**Calculated mean nearest-neighbour distance and density of states near the Fermi level of films that contain hafnium**

I calculated mean nearest-neighbour distance and density of states near the Fermi level for 10 films that contain hafnium with PBE, using CP2K. The results are collected in the table below.

| crystal | crystal structure | film | mean nearest-neighbour distance (Å) | DOS within 0.2 eV of the Fermi level (states/eV per atom) |
|---|---|---|---|---|
| HfSi(010) | Pnma | 7.5 Å | 2.544 | 0.49 |
| HfCo2Si2(100) | I4/mmm | 5.5 Å | 2.334 | 1.02 |
| HfNbCN(110) | P4/mmm | 9.0 Å | 2.162 | 0.47 |
| HfN(10-10) | NiAs type | 8.2 Å | 2.209 | 0.36 |
| ZrHf2Ni3(010) | – | 15 Å, Zr at the surface | 2.616 | 0.70 |
| Zr2HfCN2(010) | Immm | 9.2 Å | 2.205 | 0.24 |
| HfTaO4(11-20) | R-3m | 3.5 Å | 1.968 | 0.40 |
| Hf2Si3Ge(100) | C2 | 4.4 Å | 2.519 | 0.48 |
| LiHf3Ge2(101) | – | 8 Å, Li at the surface | 2.714 | 0.83 |
| HfV3(010) | Cmmm | 9.2 Å | 2.585 | 1.59 |

- The largest mean nearest-neighbour distance in the table belongs to LiHf3Ge2(101) (2.714 Å), the smallest to HfTaO4(11-20) (1.968 Å).
- In most cases I see a higher density of states near the Fermi level go along with a larger mean nearest-neighbour distance.
- This does not hold for HfSi(010) and HfCo2Si2(100). Although HfSi(010) has the larger mean nearest-neighbour distance (2.544 Å against 2.334 Å), its density of states near the Fermi level of 0.49 states/eV per atom is lower than that of HfCo2Si2(100), 1.02 states/eV per atom.